# Maximum atomic spin moment and density of states near the Fermi level of crystals that contain silicon

Listed here are 9 crystals that contain silicon together with their maximum atomic spin moment and density of states near the Fermi level, each obtained from a PBEsol calculation in Quantum ESPRESSO 7.5.

```
crystal   structure  max. spin moment of an atom (μB)  DOS within 0.2 eV of the Fermi level (states/eV per atom)
Mn2CoSi       F-43m                             2.446                                                       0.75
CoPtSi           Pm                             1.020                                                       0.76
LaCrSi       P4/nmm                             2.132                                                       0.80
ZnCrSi           C2                             0.895                                                       0.84
MnSi      NiAs type                             0.291                                                       0.91
Co3Si2        P-6m2                             0.580                                                       0.93
Co5PtSi3       Amm2                             1.103                                                       0.96
V2SiGe       Pmc2_1                             0.454                                                       1.05
Ru2Si      P6_3/mmc                             0.154                                                       1.31
```

The density of states near the Fermi level and the maximum atomic spin moment tend to move in opposite directions: a higher density of states near the Fermi level usually comes with a smaller maximum atomic spin moment. Not every pair follows the pattern. For Co5PtSi3 and ZnCrSi, the densities of states near the Fermi level are 0.96 states/eV per atom and 0.84 states/eV per atom, so Co5PtSi3 has the higher density of states near the Fermi level, yet the maximum atomic spin moments are 1.103 μB and 0.895 μB, and the maximum atomic spin moment of Co5PtSi3 is the larger one. Ru2Si shows the highest density of states near the Fermi level in the table (1.31 states/eV per atom), while the lowest belongs to Mn2CoSi (0.75 states/eV per atom). A similar density of states near the Fermi level does not mean a similar maximum atomic spin moment here: Mn2CoSi and CoPtSi have densities of states near the Fermi level of 0.75 states/eV per atom and 0.76 states/eV per atom, but maximum atomic spin moments of 2.446 μB and 1.020 μB.